# Table of calculated change in volume per atom and distance to the site's neighbours: point defects in crystals that contain niobium

The following table gives the change in volume per atom and distance to the site's neighbours of 7 point defects in crystals that contain niobium, as calculated in VASP with PBE.

| crystal | crystal structure | defect | change in volume (%) | mean distance to neighbours (Å) |
|---|---|---|---|---|
| TaNbRu2 | P4/mmm | Zr-doped, cell of 32 atoms | 0.4 | 2.741 |
| NbMoCN | P3m1 | B-doped, cell of 36 atoms | 0.4 | 2.209 |
| Hf2NbRuO8 | Cmm2 | La-doped, cell of 24 atoms | 4.5 | 2.351 |
| NbAl6Mo | P4/mmm | Si-doped, cell of 32 atoms | -0.1 | 2.734 |
| Nb4GaSe8 | F-43m | 3.12% Te | 0.5 | 2.734 |
| TiTaNb2C2 | P3m1 | 16.7% W | -0.3 | 2.121 |
| TiNbN2 | Pmm2 | 6.25% C | 0.5 | 2.209 |

No consistent pattern links the distance to the site's neighbours to the change in volume per atom here. The distance to the site's neighbours ranges from 2.121 Å for TiTaNb2C2 with 16.7% W to 2.741 Å for Zr-doped TaNbRu2.